### Computed band gaps, crystals that contain oxygen

For 10 crystals that contain oxygen, the band gaps below were calculated with r2SCAN in VASP 6.6.1. The geometries come from an earlier relaxation with another method, PBE. The mean atomic mass needs no calculation of the crystal. The formula gives it.

| crystal | structure | mean atomic mass (u) | band gap (eV) |
|---|---|---|---|
| ZrTiNb2O8 | P-42m | 38 | 0.000 |
| LaTiO3 | I4/mcm | 47 | 0.000 |
| Sr2RuPbO6 | I4/m | 58 | 0.000 |
| YAlPdO4 | I4mm | 41 | 0.000 |
| Ba2YNbO6 | P4/mmm | 55 | 0.486 |
| Sn3CO8 | P3m1 | 41 | 0.515 |
| MgZn2GeO4 | P3m1 | 36 | 1.274 |
| Li3Al2GaO6 | P31m | 20 | 1.911 |
| MgCdWMoO8 | P2 | 45 | 2.998 |
| Ba2Cl2O | Cmmm | 72 | 3.300 |

The mean atomic mass gives no clear guide to the band gap here.